**Calculated density of states near the Fermi level and defect formation energy of point defects in crystals that contain titanium**

For 8 point defects in crystals that contain titanium, the density of states near the Fermi level and defect formation energy were calculated with r2SCAN, using VASP, and are collected in the following table.

```
crystal	crystal structure	defect	DOS within 0.4 eV of the Fermi level (states/eV per atom)	defect formation energy (eV)
Ti3Sb	Pm-3n	Ti-on-Sb antisite, cell of 32 atoms	1.375	-0.053
TiCo6Mo	P-6m2	H interstitial, cell of 25 atoms	0.863	0.059
TiPt	Pmma	Pt-on-Ti antisite, cell of 32 atoms	0.816	2.300
Zr2TiTe6	–	Zr-on-Te antisite (next to 2 Ti and 1 Zr), sheet, cell of 27 atoms	0.527	2.701
TiMoN	P3m1	Ti-on-Mo antisite, cell of 27 atoms	0.450	-1.832
Zr2Ti3N5	C2/m	Zr-on-Ti antisite (site 1 of 2), cell of 30 atoms	0.391	0.129
TiAl6Mo	C2/m	O interstitial, cell of 25 atoms	0.302	-2.054
Ti3CN2	C2/m	Ti vacancy (site 3 of 4), cell of 35 atoms	0.279	5.178
```

The defect formation energy is highest for the Ti vacancy in Ti3CN2 (5.178 eV) and lowest for the O interstitial in TiAl6Mo (−2.054 eV). No clear tendency is found when the defect formation energy is compared with the density of states near the Fermi level in this set. Averaged over the 3 crystals that contain molybdenum, the defect formation energy comes to −1.276 eV. The other crystals give a mean of 2.051 eV. Neutral defects were assumed throughout, with energies referred to exchange of atoms with the pure elements.